**Crystals that contain lead and their calculated band gaps**

This table reports calculated band gaps for 13 crystals that contain lead. The calculations were made with HSE03 in VASP. All structures had first been relaxed using PBEsol. The mean atomic mass is fixed by the formula of each crystal and is therefore not a calculated result.

<table>
<tr><th>crystal</th><th>structure</th><th>mean atomic mass (u)</th><th>band gap (eV)</th></tr>
<tr><td>Pb6Te2Se3S</td><td>P3m1</td><td>147.3</td><td>0.66</td></tr>
<tr><td>HfTiPb2O6</td><td>P4/mmm</td><td>73.7</td><td>2.61</td></tr>
<tr><td>SnPb4TeS4</td><td>R3m</td><td>120.3</td><td>0.49</td></tr>
<tr><td>Cs2SnPbBr6</td><td>P4/mmm</td><td>107.1</td><td>1.07</td></tr>
<tr><td>CsKPbO3</td><td>P2_1/m</td><td>71.2</td><td>2.57</td></tr>
<tr><td>Pb5Te4S</td><td>I4/mmm</td><td>157.8</td><td>0.56</td></tr>
<tr><td>HfTiPb2O6</td><td>P4mm</td><td>73.7</td><td>3.33</td></tr>
<tr><td>ZnSnPbCl6</td><td>P312</td><td>67.1</td><td>2.25</td></tr>
<tr><td>Nb2PbO6</td><td>P-31m</td><td>54.3</td><td>2.85</td></tr>
<tr><td>PbAs2O6</td><td>P-31m</td><td>50.3</td><td>3.31</td></tr>
<tr><td>Pb2SeS</td><td>R-3m</td><td>131.4</td><td>0.61</td></tr>
<tr><td>PbTiO3</td><td>R3m</td><td>60.6</td><td>3.09</td></tr>
<tr><td>In4PbI6</td><td>Pbam</td><td>129.8</td><td>1.94</td></tr>
</table>

- A larger band gap usually goes with a lower mean atomic mass in this table.
- Pb6Te2Se3S does not fit this tendency: its band gap is larger than that of SnPb4TeS4 (0.66 eV against 0.49 eV), yet its mean atomic mass is higher (147.3 u against 120.3 u).
- HfTiPb2O6 (P4mm) and Nb2PbO6 form another exception. In my results the band gap of HfTiPb2O6 (P4mm) is 3.33 eV and that of Nb2PbO6 is 2.85 eV, making it the larger band gap of the two. The mean atomic mass of HfTiPb2O6 (P4mm), however, is 73.7 u, which is higher than the 54.3 u found for Nb2PbO6.
- HfTiPb2O6 (P4mm) has the largest band gap in the table, at 3.33 eV, while SnPb4TeS4 has the smallest, at 0.49 eV.
- Of the crystals in the table, 4 contain sulfur. Their mean band gap is 0.58 eV, compared with 2.56 eV for the remaining ones.